**Band gap and effective hole mass of crystals that contain aluminium**

I calculated the band gap and effective hole mass of 10 crystals that contain aluminium with rev-vdW-DF2, running Quantum ESPRESSO, and set out the values in the table below. The column of mean atomic masses stands apart from the others: its values follow from the composition alone.

| crystal | structure | band gap (eV) | mean atomic mass (u) | hole mass (mₑ) |
|---|---|---|---|---|
| AlIn2Se3 | P1 | 0.69 | 82.3 | 0.2 |
| AlTe | C2/m | 1.43 | 77.3 | 0.5 |
| Al4Se3S | P3m1 | 1.20 | 47.1 | 0.5 |
| Al2B4As3N3 | Amm2 | 0.47 | 30.3 | 0.5 |
| AlGa2BN4 | P3m1 | 2.46 | 29.2 | 0.8 |
| AlGa2BN4 | P-6m2 | 1.48 | 29.2 | 0.5 |
| AlGaB2N4 | P-6m2 | 1.28 | 21.8 | 0.5 |
| AlB3N4 | Pm | 2.74 | 14.4 | 0.9 |
| AlB5N6 | Cm | 2.63 | 13.8 | 1.0 |
| AlB5N6 | P-62m | 3.82 | 13.8 | 0.9 |

The band gap ranges from 0.47 eV for Al2B4As3N3 to 3.82 eV for AlB5N6 (P-62m). A larger band gap goes, in most cases, with a larger effective hole mass. Consider AlB5N6 (P-62m) and AlB5N6 (Cm). The band gap is 3.82 eV for AlB5N6 (P-62m) and 2.63 eV for AlB5N6 (Cm), so AlB5N6 (P-62m) has the larger band gap. Its effective hole mass, however, is smaller: 0.9 mₑ, as against 1.0 mₑ. I have separated the 7 crystals that contain boron from the rest. Their mean band gap is 2.13 eV, against 1.11 eV for the others.